Crystals of space group I-4m2 compared by volume per atom, density and Fermi velocity

The table below lists the volume per atom, density and Fermi velocity of 11 crystals of space group I-4m2, all calculated with PBEsol in GPAW.

| crystal | volume per atom (Å³) | density (g/cm³) | mean Fermi velocity (×10⁵ m/s) |
|---|---|---|---|
| Ti2NiSi | 13.6 | 5.584 | 2.137 |
| CoNi2Pd | 11.6 | 10.133 | 2.702 |
| PdPtSi | 15.2 | 11.969 | 6.776 |
| AlCuAu2 | 15.1 | 13.328 | 9.329 |
| TiAgRu2 | 14.4 | 10.305 | 2.583 |
| GaGe | 18.3 | 6.469 | 11.661 |
| PdGe | 16.6 | 8.944 | 6.507 |
| TaAlGa2 | 15.6 | 9.263 | 3.859 |
| MgGaCd | 22.8 | 5.021 | 11.115 |
| MgCdGe | 22.2 | 5.231 | 8.651 |
| TiAl2Ag | 16.0 | 5.445 | 3.810 |

In most cases, the crystal with the higher density has the smaller volume per atom. Compare PdPtSi with Ti2NiSi. Although PdPtSi has the higher density of the two (11.969 g/cm³ against 5.584 g/cm³), its volume per atom of 15.2 Å³ is larger than the 13.6 Å³ of Ti2NiSi.

PdPtSi ends up denser than Ti2NiSi even with the larger volume per atom. The mean atomic mass settles it: 109.86 u for PdPtSi against 45.63 u for Ti2NiSi. Since density is just mean atomic mass divided by volume per atom, that difference in mass is the whole reason. One more exception: the density is higher for AlCuAu2 (13.328 g/cm³) than for CoNi2Pd (10.133 g/cm³), but the volume per atom of AlCuAu2, 15.1 Å³, is larger than the 11.6 Å³ found for CoNi2Pd. Although the atoms of AlCuAu2 take up more room than those of CoNi2Pd, AlCuAu2 is denser. This is entirely due to the mean atomic mass, which is 121.12 u for AlCuAu2 and 70.68 u for CoNi2Pd. Density is mean atomic mass over volume per atom, so the heavier atoms more than make up for the extra volume.